We tabulate the ionisation energy, minimum direct gap and electron affinity for 11 films with (110) faces. Every entry was calculated. The method is HSE06+D3(BJ), and the program is VASP 6.6.1. The crystal structures were relaxed beforehand with PBE.

```
crystal         crystal structure                     film  ionisation energy (eV)  minimum direct gap (eV)  electron affinity (eV)
KBH4(110)                   F-43m                   11.9 Å                     7.4                     6.38                    1.01
CsCl(110)               rock salt                   22.5 Å                     6.4                     5.34                    1.07
CuCl(110)             zinc blende                    9.6 Å                     6.5                     2.70                    3.77
AlAs(110)             zinc blende                    8.1 Å                     5.8                     2.40                    3.98
Al5As3P2(110)                   –   10 Å, P at the surface                     5.9                     1.95                    4.42
Al5Sb2As3(110)                  –  10 Å, Sb at the surface                     5.2                     1.72                    4.31
SrTe(110)               rock salt                    7.1 Å                     4.3                     1.65                    2.60
LuN(110)                rock salt                   10.1 Å                     3.7                     1.62                    2.11
InAs(110)             zinc blende                    8.7 Å                     5.3                     1.40                    3.89
InSb(110)             zinc blende                    7.0 Å                     5.0                     1.34                    4.11
HgSe(110)             zinc blende                   15.5 Å                     5.8                     0.68                    5.10
```

The minimum direct gap ranges from 0.68 eV to 6.38 eV. The low end is HgSe(110). The high end is KBH4(110). The ionisation energy mostly grows with the minimum direct gap. A few crystals may break this pattern. Compare SrTe(110) with HgSe(110). The minimum direct gap is larger for SrTe(110), at 1.65 eV against 0.68 eV. The ionisation energy of SrTe(110), 4.3 eV, is nevertheless lower than that of HgSe(110), 5.8 eV.